## The calculated degree of spin polarisation near the Fermi level and volume per atom of a set of crystals of space group C2/m

The table brings together 6 crystals of space group C2/m and their degree of spin polarisation near the Fermi level and volume per atom, every figure the result of a calculation with PBE, run in the unnamed plane-wave code.

| crystal | degree of spin polarisation (%) | volume per atom (Å³) |
|---|---|---|
| Fe4Ni | 24 | 11.598 |
| Ni5Pt | 79 | 11.802 |
| Al2Ga3Fe5 | 64 | 12.668 |
| Mn5Al2Ga3 | 33 | 13.324 |
| Cd4Co3 | 18 | 17.100 |
| Cr2NiTe4 | 12 | 22.648 |

Ni5Pt has the highest degree of spin polarisation near the Fermi level in the table, 79 %, and Cr2NiTe4 the lowest degree of spin polarisation near the Fermi level, 12 %. On the whole, crystals with a higher degree of spin polarisation near the Fermi level have a smaller volume per atom, though the rule is not strict. The comparison of Al2Ga3Fe5 with Fe4Ni goes against the trend. With 64 % to 24 %, Al2Ga3Fe5 has the higher degree of spin polarisation near the Fermi level, but with 12.668 Å³ to 11.598 Å³, its volume per atom is the larger of the two. Measured volumes are usually slightly smaller than those from PBE, which means its densities are slightly low.